Computed with PET-OMAD-S (UPET): density and mean nearest-neighbour distance for 9 crystals of space group P4/mmm that contain bromine. Mean atomic masses are from the formulas, not from the runs.

| crystal | density (g/cm³) | mean nearest-neighbour distance (Å) | mean atomic mass (u) |
|---|---|---|---|
| K2IBr | 3.0 | 3.3996 | 71 |
| Rb2IBr | 3.5 | 3.5469 | 94 |
| Na2IBr | 3.5 | 3.0902 | 63 |
| Li2IBr | 4.0 | 2.8278 | 55 |
| Mg2GePBr3 | 4.1 | 2.7000 | 56 |
| CsKPb2Br6 | 4.4 | 3.1672 | 107 |
| KAgBr2 | 4.6 | 3.0174 | 77 |
| Sr2CuCBr | 4.9 | 2.5006 | 66 |
| CuAgBr2 | 6.6 | 2.7522 | 83 |

Crystals with a higher density mostly have a smaller mean nearest-neighbour distance. CsKPb2Br6 and Li2IBr go against this: CsKPb2Br6 has the higher density (4.4 g/cm³ vs 4.0 g/cm³), yet its mean nearest-neighbour distance is larger (3.1672 Å vs 2.8278 Å).

Rb2IBr has the largest mean nearest-neighbour distance (3.5469 Å), Sr2CuCBr the smallest (2.5006 Å). Going down the group (Li2IBr 2.8278 Å, Na2IBr 3.0902 Å, K2IBr 3.3996 Å, Rb2IBr 3.5469 Å), the mean nearest-neighbour distance rises at each step.